## Density and elastic constant C44 for a set of crystals that contain lead

All values in the table below are results of calculations with PET-OMat-S in UPET. They give the density and elastic constant C44 of 12 crystals that contain lead.

| crystal | density (g/cm³) | C44 (GPa) |
|---|---|---|
| Si6PbC7 (I-4m2) | 4.8 | 176 |
| HgPbTe2 (R-3m) | 8.6 | 3 |
| YScPb (I4/mmm) | 6.9 | 32 |
| LiPb (CsCl type) | 7.8 | 16 |
| PbZrO3 (cubic perovskite) | 7.8 | 64 |
| Na2PbPN (P4/mmm) | 5.0 | 26 |
| InPb (CsCl type) | 8.9 | 16 |
| ThPb2 (P4/nmm) | 11.4 | 6 |
| NbSnPbC (P3m1) | 8.2 | 25 |
| Li2InPb (Heusler) | 6.6 | 23 |
| Si5PbC6 (P31m) | 5.0 | 131 |
| ScVPb2O6 (P4/mmm) | 7.7 | 26 |

The density and the elastic constant C44 tend to move in opposite directions across the table. A counterexample is provided by PbZrO3 and Li2InPb. The density is 7.8 g/cm³ for PbZrO3 and 6.6 g/cm³ for Li2InPb, so that of PbZrO3 is higher. The elastic constant C44 is 64 GPa for PbZrO3 and 23 GPa for Li2InPb, so that of PbZrO3 is higher. Of all crystals listed, ThPb2 has the highest density (11.4 g/cm³) and Si6PbC7 the lowest (4.8 g/cm³). The 3 crystals that contain carbon have a mean density of 6.0 g/cm³. For the remaining crystals the mean is 7.9 g/cm³.